**Calculated band gap and effective electron mass of crystals of three elements**

We calculate the band gap and effective electron mass of 19 crystals of three elements with vdW-DF-cx, using SIESTA 5.4.2, and collect the results in the table below. A separate r2SCAN relaxation fixed the crystal structures before this step. You do not need a calculation for the mean atomic mass, since the formula already gives it.

```
crystal	band gap (eV)	mean atomic mass (u)	electron mass (mₑ)
InCu7O4 (C2/m)	0.4	51.97	0.193
CdSnO3 (R32)	0.4	55.82	0.140
Cd5HgTe6 (P31m)	0.5	127.35	0.042
Al3SbAs2 (P3m1)	0.6	58.76	0.333
GaInP2 (P3m1)	0.7	61.62	0.088
Al2Cl5F (I4/mmm)	0.7	31.28	0.236
ScAlN2 (Cm)	0.7	24.99	0.347
TaSbO5 (Cmcm)	1.0	54.67	0.406
TaNbO5 (Cmcm)	1.2	50.55	0.380
ZnSnO3 (R32)	1.2	46.42	0.186
Mg4NiO5 (C2/m)	1.4	23.59	2.616
Ge3SnO7 (C2)	1.4	40.78	1.164
ScInN2 (Cm)	1.4	46.95	0.473
Al2Cl3F3 (Fmmm)	2.1	27.16	0.365
MgSnO3 (R32)	2.3	38.20	0.259
MgGe3O7 (C2)	2.8	32.20	0.304
LaAlO3 (Imma)	3.7	42.78	0.605
YAlO3 (Imma)	4.3	32.78	0.764
Al2ClF5 (I4/mmm)	4.5	23.05	0.483
```

In general, a larger band gap goes with a larger effective electron mass in this table. MgSnO3 and TaSbO5 go against the tendency. The band gap of MgSnO3 is larger (2.3 eV, compared with 1.0 eV), and still its effective electron mass is smaller: 0.259 mₑ compared with 0.406 mₑ. The effective electron mass ranges from 0.042 mₑ for Cd5HgTe6 up to 2.616 mₑ for Mg4NiO5.